## Calculated effective hole mass and band gap for sheets that contain sulfur

Below are the effective hole mass and band gap of 11 sheets that contain sulfur. They were calculated with VASP, using LDA.

```
crystal             form  hole mass (mₑ)  band gap (eV)
InGeBiS4    single layer           0.649            0.3
MoS3        single layer           1.460            0.4
MnSnP2Se5S  single layer           0.803            0.4
HfSeS           2 layers           0.187            0.4
PtS2            3 layers           0.648            0.5
Bi2Te2S         2 layers           0.292            0.5
Hf3TeSeS4   single layer           0.208            0.5
Ba2GeSnS4   single layer           0.309            0.6
MnSnP2S6    single layer           0.804            0.7
Pt2Sn2Se7S  single layer           0.376            0.7
MoS2            2 layers           1.085            1.2
```

The calculated effective hole mass was largest for MoS3 (1.460 mₑ) and smallest for HfSeS (0.187 mₑ). No clear relation between band gap and effective hole mass was seen in this table. Averaged over the 4 crystals that contain selenium, the effective hole mass was 0.394 mₑ. For the remaining crystals the mean was 0.750 mₑ.